Here we look at 14 crystals with the bcc structure. Their elastic constant C11, lattice parameter a, density and elastic constant C12 were calculated with SevenNet-l3i5, using SevenNet, and are given in the table.

| crystal | C11 (GPa) | a (Å) | density (g/cm³) | C12 (GPa) |
|---|---|---|---|---|
| W | 455.5 | 3.189 | 18.826 | 254.56 |
| Ca | 12.7 | 4.378 | 1.587 | 16.50 |
| Cr | 342.6 | 2.853 | 7.437 | 213.13 |
| Mn | 209.2 | 2.803 | 8.284 | 231.36 |
| Mo | 376.1 | 3.171 | 9.990 | 219.29 |
| Ta | 235.1 | 3.322 | 16.396 | 177.64 |
| Fe | 134.7 | 2.842 | 8.075 | 87.28 |
| Ag | 78.2 | 3.312 | 9.860 | 89.55 |
| Sr | 8.2 | 4.691 | 2.819 | 15.74 |
| Au | 113.7 | 3.320 | 17.880 | 127.95 |
| Li | 10.6 | 3.427 | 0.573 | 12.05 |
| In | 28.7 | 3.818 | 6.850 | 35.01 |
| Nb | 228.1 | 3.321 | 8.425 | 150.39 |
| Sn | 41.4 | 3.820 | 7.070 | 48.53 |

The elastic constant C11 ranges from 8.2 GPa for Sr up to 455.5 GPa for W. In general, the elastic constant C11 and the elastic constant C12 go up together, although not in every case. One case that goes against this is Cr compared with Mn. With an elastic constant C11 of 342.6 GPa against 209.2 GPa, Cr has the higher elastic constant C11, but its elastic constant C12 of 213.13 GPa is lower than the 231.36 GPa of Mn.